**Data for crystals that contain copper: calculated volume per atom and density**

This table collects calculated volume per atom and density for 10 crystals that contain copper. The method throughout is MACE-MPA-0+D3(BJ), and the program is MACE. Unlike the other columns, the mean atomic mass was not calculated but simply taken from the formula.

| crystal | structure | volume per atom (Å³) | mean atomic mass (u) | density (g/cm³) |
|---|---|---|---|---|
| AlCuCl4 | P-42c | 24.2 | 38.72 | 2.7 |
| CuAsPCl | P3m1 | 18.2 | 51.22 | 4.7 |
| Cu2ZnSnS4 | I-4 | 19.5 | 54.93 | 4.7 |
| BaCuF4 | Cmc2_1 | 14.9 | 46.14 | 5.1 |
| VCu3Se3S | R3m | 20.2 | 63.82 | 5.3 |
| VCu3O4 | I-42m | 11.9 | 38.20 | 5.3 |
| CuSbI4 | P2/m | 34.2 | 115.48 | 5.6 |
| SrCu2O2 | I4_1/amd | 14.4 | 49.34 | 5.7 |
| In2CuAgSe4 | I-4 | 26.0 | 89.62 | 5.7 |
| CuBiSCl2 | Cmcm | 21.5 | 75.10 | 5.8 |

Broadly, the volume per atom follows the mean atomic mass: a higher mean atomic mass mostly goes with a larger volume per atom. Compare CuAsPCl with AlCuCl4: the mean atomic mass of CuAsPCl is higher (51.22 u against 38.72 u), while its volume per atom is smaller (18.2 Å³ against 24.2 Å³). This runs against the tendency. A similar mean atomic mass does not guarantee a similar volume per atom. For AlCuCl4 and VCu3O4 the mean atomic mass is 38.72 u and 38.20 u, while the volume per atom is 24.2 Å³ and 11.9 Å³.